Each of the 6 aluminium vacancies below appears with its outward shift of the neighbours and maximum shift of a host atom, computed with LDA in SIESTA.

| crystal | crystal structure | defect | mean outward shift of neighbours (Å) | max. shift of a host atom (Å) |
|---|---|---|---|---|
| AlCl3 | – | Al vacancy, sheet, cell of 31 atoms | -0.1 | 0.7 |
| Al4Cu9 | P-43m | Al vacancy (11-fold site), cell of 51 atoms | -0.1 | 0.3 |
| Al4CoIr | P4/mmm | Al vacancy, cell of 23 atoms | -0.1 | 0.2 |
| Al2Cu | I4/mcm | Al vacancy, cell of 23 atoms | 0.0 | 0.2 |
| AlIn2SbP2 | P-3m1 | Al vacancy, cell of 23 atoms | 0.1 | 0.1 |
| AlF3 | ReO3 type | Al vacancy, cell of 31 atoms | 0.0 | 0.0 |

- Where the maximum shift of a host atom is larger, the outward shift of the neighbours is in most cases smaller.
- For the Al vacancy in AlIn2SbP2 and the Al vacancy in AlF3, the tendency is reversed. Although the Al vacancy in AlIn2SbP2 has the larger maximum shift of a host atom (0.1 Å against 0.0 Å), its outward shift of the neighbours of 0.1 Å is larger than that of the Al vacancy in AlF3, 0.0 Å.
- Among these crystals, the largest maximum shift of a host atom belongs to the Al vacancy in AlCl3, at 0.7 Å, and the smallest to the Al vacancy in AlF3, at 0.0 Å.